**Crystals that contain tungsten: density, volume per atom and formation energy**

The table lists the density, volume per atom and formation energy of 11 crystals that contain tungsten, as calculated with RPBE in SIESTA. The mean atomic mass given in the table is derived from the formula, not from the calculations.

| crystal | density (g/cm³) | mean atomic mass (u) | volume per atom (Å³) | formation energy (eV/atom) |
|---|---|---|---|---|
| WMo (Cmmm) | 14.3 | 140 | 16.22 | 0.000 |
| HfW2 (cubic Laves) | 16.1 | 182 | 18.78 | −0.166 |
| TiNiCuW (P4mm) | 10.4 | 88 | 14.06 | 0.041 |
| WSnO5 (Pm) | 6.4 | 55 | 14.24 | −1.678 |
| V2WGe6 (C222) | 8.5 | 80 | 15.63 | −0.003 |
| Ca2CrWO8 (I-4m2) | 4.0 | 37 | 15.36 | −2.584 |
| TiTaAl9W (Fmm2) | 5.8 | 55 | 15.73 | −0.298 |
| WO3 (P4/nmm) | 6.5 | 58 | 14.74 | −2.078 |
| NbWMo2 (Imm2) | 11.7 | 117 | 16.66 | −0.083 |
| WMoO4 (Pnc2) | 8.4 | 57 | 11.26 | −1.776 |
| HfTiWN3 (P3m1) | 11.7 | 75 | 10.74 | −1.121 |

Among the crystals listed, TiNiCuW has the highest formation energy, at 0.041 eV/atom, and Ca2CrWO8 the lowest, at −2.584 eV/atom. Crystals with a higher mean atomic mass tend to have a higher formation energy as well.

This tendency is not followed by HfW2 and TiNiCuW. Although HfW2 has the higher mean atomic mass (182 u against 88 u), its formation energy is lower (−0.166 eV/atom against 0.041 eV/atom). The 4 crystals that contain oxygen have a mean formation energy of −2.029 eV/atom, the others one of −0.233 eV/atom.